We calculated the formation energy, density, mean nearest-neighbour distance and density of states near the Fermi level of 11 crystals that contain oxygen with AM05, using SIESTA 5.4.2. The results are collected in the table.

| crystal | formation energy (eV/atom) | density (g/cm³) | mean nearest-neighbour distance (Å) | DOS within 0.2 eV of the Fermi level (states/eV per atom) |
|---|---|---|---|---|
| FeRuBi2O6 (R3) | -1.0528 | 9.1 | 2.080 | 0.664 |
| LiCuRu2O6 (R32) | -1.0673 | 6.2 | 1.909 | 0.661 |
| LiCuOs2O6 (R32) | -1.0858 | 9.1 | 1.931 | 0.616 |
| CdO (rock salt) | -1.1158 | 8.2 | 2.356 | 0.042 |
| CuScO2 (P4/mmm) | -1.8838 | 5.6 | 2.031 | 0.289 |
| WO2 (rutile) | -1.8938 | 10.9 | 1.969 | 0.288 |
| CaCuO2 (P4/mmm) | -1.8944 | 4.8 | 2.062 | 0.182 |
| ScTiBi2O6 (Amm2) | -2.2135 | 7.5 | 1.999 | 0.296 |
| KLaNb2O6 (P4/mmm) | -2.8098 | 5.9 | 2.167 | 0.280 |
| BaNbO3 (cubic perovskite) | -2.9691 | 6.8 | 2.213 | 0.242 |
| Sr2ZrNbO6 (P4/mmm) | -3.1552 | 5.5 | 2.195 | 0.196 |

No crystal in the table exceeds the density of states near the Fermi level of FeRuBi2O6, which is 0.664 states/eV per atom, and none falls below that of CdO, which is 0.042 states/eV per atom. There is a tendency for the density of states near the Fermi level to be lower when the mean nearest-neighbour distance is larger. Compare FeRuBi2O6 with WO2. The mean nearest-neighbour distance of FeRuBi2O6 is larger (2.080 Å against 1.969 Å), while its density of states near the Fermi level is higher (0.664 states/eV per atom against 0.288 states/eV per atom), contrary to the tendency. KLaNb2O6 and CaCuO2 form a further exception. Of the two, KLaNb2O6 has the larger mean nearest-neighbour distance, 2.167 Å versus 2.062 Å for CaCuO2. Its density of states near the Fermi level, however, is higher: 0.280 states/eV per atom for KLaNb2O6 and 0.182 states/eV per atom for CaCuO2.